The table lists outward shift of the neighbours, defect formation energy and maximum shift of a host atom for 18 point defects in crystals that contain zinc. All values were calculated with MACE-MPA-0+D3(BJ) in MACE 0.3.16.

| crystal | crystal structure | defect | mean outward shift of neighbours (Å) | defect formation energy (eV) | max. shift of a host atom (Å) |
|---|---|---|---|---|---|
| MgZnSn2O6 | R3 | Sn vacancy (site 1 of 2), cell of 39 atoms | 0.202 | 9.86 | 0.2 |
| Mg4ZnCdO6 | Cm | Mg vacancy (site 1 of 4), cell of 35 atoms | 0.224 | 7.09 | 0.5 |
| ZnI2O6 | P3 | I vacancy (site 2 of 2), cell of 26 atoms | 0.430 | 6.25 | 0.9 |
| Zn2SiO4 | I-42d | Zn vacancy, cell of 27 atoms | 0.053 | 5.89 | 0.1 |
| LaZnPO | P4/nmm | O vacancy, −2.4% biaxial strain in the (001) plane, cell of 31 atoms | 0.140 | 5.77 | 0.2 |
| MgZn2Cd3S6 | P3m1 | Mg-on-S antisite (site 4 of 6), cell of 36 atoms | 0.991 | 4.95 | 1.5 |
| MgZn2O3 | P-3m1 | O vacancy (next to 6 Zn), cell of 23 atoms | −0.094 | 4.89 | 0.6 |
| Mg3ZnSi4N8 | P1 | N vacancy (site 2 of 8), cell of 31 atoms | −0.071 | 4.71 | 0.1 |
| ZnO | zinc blende | O vacancy, cell of 31 atoms | −0.270 | 4.28 | 0.3 |
| MgZnCd2S4 | P3m1 | S vacancy (next to 1 Mg and 3 Zn), cell of 31 atoms | −0.048 | 4.19 | 0.8 |
| MgZnCd2O4 | R3m | Cd vacancy (site 2 of 2), cell of 31 atoms | 0.021 | 4.17 | 0.2 |
| Mg2ZnCdTe4 | Pm | Te-on-Mg antisite (site 1 of 2), cell of 32 atoms | 0.110 | 2.98 | 0.5 |
| Zn2TeS | R3m | Te vacancy, cell of 27 atoms | −0.415 | 2.26 | 0.8 |
| ZnCdP2S6 | C2 | P vacancy, cell of 29 atoms | −0.508 | 2.04 | 1.9 |
| Zn2In2S5 | – | In vacancy (4-fold site), sheet, cell of 35 atoms | −0.347 | 1.54 | 0.5 |
| Zn3CdCl8 | R-3m | Cd-on-Zn antisite, cell of 24 atoms | 0.129 | 0.02 | 0.1 |
| Cu2ZnSnS4 | I-42m | Zn-on-Sn antisite, cell of 32 atoms | −0.112 | 0.00 | 0.1 |
| ZnCdSn2O6 | R3 | Zn-on-Cd antisite, cell of 40 atoms | −0.101 | −0.24 | 0.1 |

The defect formation energy ranges from −0.24 eV for the Zn-on-Cd antisite in ZnCdSn2O6 to 9.86 eV for the Sn vacancy in MgZnSn2O6. Defect formation energy and outward shift of the neighbours tend to rise together. A higher defect formation energy usually comes with a larger outward shift of the neighbours. Against the trend, the O vacancy in ZnO has a higher defect formation energy than the Cd-on-Zn antisite in Zn3CdCl8, 4.28 eV against 0.02 eV, and an outward shift of the neighbours that is smaller, −0.270 Å against 0.129 Å.